Calculated elastic constant C44 and elastic constant C33 for crystals of three elements

Let us work through a set of 7 crystals of three elements. Their elastic constant C44 and elastic constant C33 were calculated with the unnamed plane-wave code at the PBEsol level and are listed below. One column is different: the mean atomic mass is simply taken from the formula of each crystal.

```
crystal    structure  mean atomic mass (u)  C44 (GPa)  C33 (GPa)
AlCuAg2        I-4m2                 76.57         56     170.63
TiGa2Ag        P-6m2                 73.80         64     216.53
ZrTi2N3       I4/mmm                 38.16        142     569.78
Ga2In5As7        R3m                 88.43         26     112.24
TiAlN          I-4m2                 29.62         17     248.03
Cd2SeO         P-4m2                 79.95         14      63.76
Tl3SbSe3         R3m                138.83          9      29.59
```

Of all the crystals listed, ZrTi2N3 has the highest elastic constant C44, 142 GPa, while Tl3SbSe3 has the lowest, 9 GPa. There is a clear tendency here: where the elastic constant C44 is higher, the elastic constant C33 is usually higher too. Compare AlCuAg2 and TiAlN. AlCuAg2 has the higher elastic constant C44, 56 GPa against 17 GPa. But its elastic constant C33, 170.63 GPa, is lower than the 248.03 GPa of TiAlN. The 3 crystals that contain titanium have a mean elastic constant C44 of 74 GPa. For the others, the mean is 26 GPa.